**Minimum direct gaps in crystals that contain indium, computed values**

Below are 19 crystals that contain indium. We calculated their minimum direct gaps with HSE06, using the unnamed plane-wave code. We did not relax the structures with the same method. The relaxation was done before, with PBE. The column with mean atomic mass is not a result of the calculations. It follows directly from the formula.

| crystal | structure | minimum direct gap (eV) | mean atomic mass (u) |
|---|---|---|---|
| In4CdAs4S | R3m | 0.25 | 90.34 |
| GaIn3As2P2 | R3m | 0.61 | 78.25 |
| Ga2In3N5 | R3m | 0.90 | 55.39 |
| AlGaIn2S6 | P-6m2 | 1.12 | 51.87 |
| AlIn2N3 | P3m1 | 1.14 | 49.77 |
| In3B2N5 | R3m | 1.38 | 43.61 |
| Sc3In2N5 | I4/mmm | 1.45 | 43.45 |
| ScInN2 | P4/mmm | 1.78 | 46.95 |
| YInN2 | P4/nmm | 1.84 | 57.94 |
| Sc8Al2GaInN12 | P-1 | 1.88 | 31.93 |
| Y2ScInN4 | I-4m2 | 1.88 | 49.20 |
| Zn2In2CdO6 | R3m | 1.89 | 51.71 |
| Zn4GaInO7 | P6_3/mmc | 2.63 | 42.93 |
| Y3In2N5 | R-3m | 2.76 | 56.64 |
| ScZn4InO7 | P6_3/mmc | 2.85 | 41.02 |
| ScAl2InO6 | P2_1/c | 3.47 | 30.97 |
| ScGaIn2O6 | R3 | 3.88 | 44.03 |
| Al5InN6 | P31m | 4.20 | 27.81 |
| Al2GaInO6 | R3 | 4.56 | 33.45 |

As a rule, a larger minimum direct gap comes with a lower mean atomic mass. There may be exceptions. The trend is not strict. For Y3In2N5 the minimum direct gap is 2.76 eV, for In3B2N5 it is 1.38 eV. So Y3In2N5 has the larger minimum direct gap. But the mean atomic mass of Y3In2N5 (56.64 u) is higher than that of In3B2N5 (43.61 u). Split the table into two groups. The 6 crystals that contain oxygen have a mean minimum direct gap of 3.21 eV. The rest have a mean of 1.63 eV.